# Computed band gaps for crystals of three elements

The table below lists the band gaps of 7 crystals of three elements, as calculated with HSEsol in VASP 6.6.1. Prior to these calculations, all structures were relaxed with PBEsol. It should be kept in mind that the mean atomic mass follows from the composition and was not calculated.

| crystal | mean atomic mass (u) | band gap (eV) |
|---|---|---|
| Sn2Sb2Te5 (Cm) | 124 | 0.00 |
| In3As2P (C222_1) | 88 | 0.69 |
| AlInS3 (R3c) | 48 | 2.62 |
| CsKSe (half-Heusler) | 84 | 2.69 |
| MgZn3O4 (Cm) | 36 | 2.94 |
| Ti3GeO8 (P3m1) | 29 | 5.06 |
| SrCdF4 (R-3m) | 46 | 6.19 |

At 6.19 eV, the band gap of SrCdF4 is the largest in this set. That of Sn2Sb2Te5, at 0.00 eV, is the smallest. As a rule, though not without exceptions, the crystals with the higher mean atomic mass are those with the smaller band gap. This does not hold for CsKSe and AlInS3. The mean atomic mass is 84 u for CsKSe and 48 u for AlInS3, whereas the band gap is 2.69 eV for CsKSe and 2.62 eV for AlInS3, so that the band gap of CsKSe is larger.